The formation energy and band gap of crystals of space group Pmc2_1 from calculation

Using VASP 6.6.1 and PBE+D3(BJ), we determined the formation energy and band gap of 15 crystals of space group Pmc2_1. The table summarizes these results. The mean atomic mass in the table was obtained directly from the formula and not from the calculations.

```
crystal,mean atomic mass (u),formation energy (eV/atom),band gap (eV)
BiSbTe3,142.7,-0.126,0.351
SrH4O3,17.5,-1.618,4.455
BiAsS2I2,100.3,-0.483,1.409
BiSbSe2I2,123.7,-0.527,1.382
Al2SbAs,62.7,-0.218,0.910
Mo2TeSe3,92.7,-0.565,0.674
Sb2SeSI2,101.4,-0.505,1.300
BiSb2I2Cl,123.6,-0.374,0.000
Sb2AsI2Cl,101.3,-0.410,0.394
Sb2PI2Cl,94.0,-0.392,0.470
SbAsS2I2,85.8,-0.448,1.278
AuSbPI,119.2,0.060,0.000
Sb4Se3S3,82.0,-0.321,0.860
Mo2SeS3,61.2,-0.924,0.729
Bi2SeSCl2,100.0,-0.745,1.701
```

The band gap tended to fall as the formation energy rose. One deviation concerned BiAsS2I2 and Mo2SeS3. Although BiAsS2I2 had the higher formation energy, with −0.483 eV/atom against −0.924 eV/atom, its band gap (1.409 eV) was larger than that of Mo2SeS3 (0.729 eV). The 10 crystals that contain antimony had a mean band gap of 0.695 eV, compared with 1.794 eV for the others.